# Crystals that contain zirconium: mean nearest-neighbour distance, density of states near the Fermi level and formation energy

Here you will find 9 crystals that contain zirconium, each with its mean nearest-neighbour distance, density of states near the Fermi level and formation energy as calculated in the unnamed plane-wave code at the PBEsol level.

```
crystal    structure  mean nearest-neighbour distance (Å)  DOS within 0.2 eV of the Fermi level (states/eV per atom)  formation energy (eV/atom)
ZrAg       CsCl type                               2.9372                                                        1.5                      -0.007
ZrNiGe2       P4/nmm                               2.5521                                                        0.6                      -0.663
ZrSi2Ge3       I-4m2                               2.4432                                                        0.5                       0.248
Zr2AsN        P4/mmm                               2.5196                                                        0.4                      -0.966
ZrGeN2        P4/mmm                               2.2653                                                        0.4                      -0.643
Zr3Ta2CN4     I4/mmm                               2.2185                                                        0.3                      -1.379
Zr3HfN4         Imm2                               2.2610                                                        0.3                      -1.879
Sr2ZrNbO6       I4/m                               2.1416                                                        0.2                      -3.127
ZrHf2S6         Immm                               2.6643                                                        0.2                      -1.316
```

Crystals with a higher density of states near the Fermi level mostly have a higher formation energy as well. It does not hold for Zr3HfN4 and ZrHf2S6. Here the crystal with the higher density of states near the Fermi level, Zr3HfN4 (0.3 states/eV per atom against 0.2 states/eV per atom), is also the one whose formation energy is lower (-1.879 eV/atom against -1.316 eV/atom).